Here we collect calculated surface energy, band gap and ionisation energy for 6 films with (11-20) faces that contain oxygen. The calculations used HSE06 and were run in VASP.

| crystal | crystal structure | film | surface energy (J/m²) | band gap (eV) | ionisation energy (eV) |
|---|---|---|---|---|---|
| CuScO2(11-20) | R-3m | 9.6 Å | 1.09 | 3.6 | 5.1 |
| La2MgMnO6(11-20) | R-3 | 11.0 Å | 1.19 | 3.2 | 7.0 |
| Sr2ScBiO6(11-20) | R-3 | 11.6 Å | 1.12 | 2.9 | 6.9 |
| SrGeTeO6(11-20) | P312 | 10.2 Å | 1.18 | 3.7 | 8.0 |
| InBiO3(11-20) | R3c | 11.7 Å | 0.97 | 3.7 | 6.8 |
| Mg2ZnCdO4(11-20) | P3m1 | 8.3 Å | 1.03 | 2.9 | 6.3 |

Crystals with a higher surface energy mostly have a higher ionisation energy as well, though this is a tendency and not a strict rule. CuScO2(11-20) and InBiO3(11-20) go against this trend. CuScO2(11-20) has the higher surface energy of the two (1.09 J/m² against 0.97 J/m²), yet its ionisation energy (5.1 eV) is lower than that of InBiO3(11-20) (6.8 eV). The surface energy is highest for La2MgMnO6(11-20) (1.19 J/m²) and lowest for InBiO3(11-20) (0.97 J/m²).